The table below lists the defect formation energy, maximum shift of a host atom and outward shift of the neighbours of 14 point defects in crystals that contain strontium, all calculated with SevenNet-l3i5 in SevenNet 0.13.0.

| crystal | crystal structure | defect | defect formation energy (eV) | max. shift of a host atom (Å) | mean outward shift of neighbours (Å) |
|---|---|---|---|---|---|
| BaSrTi2O6 | P4mm | Ti vacancy (site 1 of 2), cell of 29 atoms | 13.962 | 0.3 | 0.14 |
| Sr3CaHF7 | Amm2 | F vacancy (site 4 of 5), cell of 23 atoms | 6.087 | 0.2 | −0.01 |
| SrTiO3 | Amm2 | O vacancy (site 1 of 2), cell of 39 atoms | 4.929 | 0.3 | 0.10 |
| BaSr2Ti3O9 | P-3m1 | O vacancy (site 1 of 2), cell of 29 atoms | 4.893 | 0.2 | 0.17 |
| Sr2PbO4 | Pbam | Pb-on-Sr antisite, cell of 28 atoms | 3.821 | 0.1 | 0.03 |
| SrCuSb | P6_3/mmc | Sr-on-Sb antisite, cell of 24 atoms | 3.543 | 0.2 | 0.18 |
| SrCu2O3 | Cmmm | O vacancy (6-fold site), cell of 35 atoms | 2.664 | 0.1 | 0.02 |
| SrCaTi2O6 | I-42m | Ti-on-Ca antisite, cell of 40 atoms | 2.574 | 0.6 | −0.09 |
| SrPt2 | cubic Laves | Pt vacancy, cell of 23 atoms | 1.810 | 0.0 | 0.02 |
| Sr2PdO3 | Immm | Pd vacancy, +3.6% biaxial strain in the (001) plane, cell of 29 atoms | 1.283 | 0.2 | 0.19 |
| Na2SrCdSb2 | Pmc2_1 | Cd vacancy, cell of 23 atoms | 0.950 | 0.3 | 0.03 |
| Sr11Al4In3 | Fm-3m | Sr vacancy (14-fold site), cell of 35 atoms | 0.866 | 0.3 | 0.04 |
| BaSrO2 | C2/m | Ba-on-Sr antisite, −3.6% biaxial strain in the (11-20) plane, cell of 36 atoms | 0.753 | 0.1 | 0.09 |
| SrSe2 | I4/mcm | Sr vacancy, cell of 23 atoms | 0.408 | 0.2 | 0.09 |

We see no clear connection between the outward shift of the neighbours and the maximum shift of a host atom in these crystals. No crystal in the table has an outward shift of the neighbours above that of the Pd vacancy in Sr2PdO3 (0.19 Å) or below that of the Ti-on-Ca antisite in SrCaTi2O6 (−0.09 Å). For the 3 entries that contain barium, the mean outward shift of the neighbours comes to 0.13 Å. For all other entries it is 0.05 Å.

The defects are neutral, and their energies are for atoms exchanged with the pure elements.